The density, maximum atomic spin moment and formation energy of crystals that contain phosphorus

The table lists the density, maximum atomic spin moment and formation energy of 10 crystals that contain phosphorus, calculated with PBE in VASP.

| crystal | structure | density (g/cm³) | max. spin moment of an atom (μB) | formation energy (eV/atom) |
|---|---|---|---|---|
| Fe4BiP | P4mm | 8.9 | 2.550 | 0.142 |
| Mn2Pb2AsP | P4mm | 8.3 | 2.915 | -0.098 |
| MnNiP | Pnma | 7.0 | 2.343 | -0.578 |
| AlFe6PN2 | I-42m | 6.9 | 1.711 | -0.267 |
| BaNi2AsP | P4mm | 6.2 | 0.218 | -0.638 |
| MnNiPI | P3m1 | 6.1 | 3.410 | -0.098 |
| EuZnAlP2 | P2_1/m | 5.1 | 6.549 | -0.711 |
| MgVAsP | P-3m1 | 4.4 | 0.846 | -0.432 |
| CdFe2Sb2P6O24 | R-3 | 3.7 | 4.070 | -1.862 |
| LiMnPO4 | R-3 | 3.1 | 4.487 | -2.063 |

There is a general trend in the table. When the formation energy is higher, the density is in most cases higher as well. Not every pair follows the tendency. MnNiPI has the higher formation energy (-0.098 eV/atom, compared with -0.578 eV/atom for MnNiP), yet its density is lower (6.1 g/cm³, compared with 7.0 g/cm³). No crystal in the table has a density above that of Fe4BiP, which is 8.9 g/cm³, and none has one below that of LiMnPO4, which is 3.1 g/cm³.